The table lists 9 crystals that contain scandium together with their band gaps, as calculated with LDA in PySCF. For the geometry, we relied on structures relaxed earlier with PBEsol. The mean atomic mass is given by the formula of each crystal and is not an output of the calculations.

\begin{tabular}{lrr}
\hline
crystal & mean atomic mass (u) & band gap (eV) \\
\hline
CsLuScAsC (P4\_2mc) & 87.95 & 0.545 \\
Ba2ScTaO6 (Pmm2) & 59.66 & 1.403 \\
ScHf2Nb (Pmm2) & 123.71 & 0.000 \\
LiScS2 (R-3m) & 29.00 & 1.324 \\
ScPd3 (Cu3Au type) & 91.05 & 0.000 \\
ScN (rock salt) & 29.48 & 0.000 \\
Sc2InN3 (P-3m1) & 41.13 & 0.916 \\
Sc2MoN2O2 (P-6m2) & 35.12 & 0.000 \\
ScInN2 (P4/nmm) & 46.95 & 0.356 \\
\hline
\end{tabular}

The mean atomic mass barely separates LiScS2 from ScN, at 29.00 u and 29.48 u, while the band gap does, at 1.324 eV and 0.000 eV. Across these crystals, the band gap does not follow the mean atomic mass in any obvious direction.